## Single layers compared by band gap and effective electron mass

We start from 12 single layers. For each of them the table gives the band gap and effective electron mass, calculated at the PBEsol level with FLEUR MaX-R8.1. Each crystal structure was first relaxed with r2SCAN, and the calculations started from these geometries.

```
crystal   band gap (eV)  electron mass (mₑ)
GaN                 2.3                 0.2
ScGeBiS4            1.2                 0.3
GaInTe2             1.3                 0.1
BaIn2Te4            0.6                 0.3
BaBi2Te4            1.0                 0.1
CdI2                2.4                 0.5
BaSb2Te4            0.7                 0.1
MgI2                3.6                 0.4
BN                  4.6                 0.9
Ga2TeSe             1.2                 0.2
CaI2                3.8                 0.6
AlN                 3.0                 0.5
```

In most cases, the crystal with the larger effective electron mass also has the larger band gap. Compare BaIn2Te4 with GaInTe2. Although BaIn2Te4 has the larger effective electron mass of the two (0.3 mₑ against 0.1 mₑ), its band gap of 0.6 eV is smaller than the 1.3 eV of GaInTe2. No crystal in the table exceeds BN in band gap (4.6 eV), and none falls below BaIn2Te4 (0.6 eV). Split the table into the 5 crystals that contain tellurium and the rest. The mean band gap is 1.0 eV in the first group and 3.0 eV in the second.